## Films with (100) faces that contain zinc: mean nearest-neighbour distance, work function and surface energy

Listed below are 9 films with (100) faces that contain zinc. For each, the mean nearest-neighbour distance, work function and surface energy were obtained by calculation with PBE in VASP 6.6.1.

```
crystal        crystal structure    film  mean nearest-neighbour distance (Å)  work function (eV)  surface energy (J/m²)
ZnAuGe2(100)              Pmn2_1   8.0 Å                               2.5847               4.554                  0.341
MgZn(100)                   Pmmn   6.2 Å                               2.7368               3.303                  0.650
Mg4ZnPd(100)                C2/m  15.2 Å                               2.7685               3.250                  0.708
ZnAl4Pd(100)                I422   9.3 Å                               2.5400               4.054                  0.994
ZnTeO4(100)                 Pnma  14.6 Å                               1.9119               5.948                  1.021
NaYZnN2(100)                I4mm   5.3 Å                               2.0065               3.420                  1.297
Zr2Zn(100)                I4/mmm   4.9 Å                               2.9340               3.463                  1.637
MgZnO2(100)                 Pmmn   4.6 Å                               2.0859               4.565                  1.877
Mg3Zn2O5(100)               C2/m  13.1 Å                               2.0316               5.109                  2.339
```

A larger mean nearest-neighbour distance goes, as a rule, with a smaller work function. An exception is ZnAuGe2(100) compared with NaYZnN2(100). Although ZnAuGe2(100) has the larger mean nearest-neighbour distance, 2.5847 Å against 2.0065 Å, its work function of 4.554 eV is larger than the 3.420 eV of NaYZnN2(100). The largest work function in the table belongs to ZnTeO4(100), with 5.948 eV, and the smallest to Mg4ZnPd(100), with 3.250 eV. The mean nearest-neighbour distance hardly distinguishes NaYZnN2(100) from Mg3Zn2O5(100) (2.0065 Å against 2.0316 Å). The work function, however, is 3.420 eV for NaYZnN2(100) and 5.109 eV for Mg3Zn2O5(100).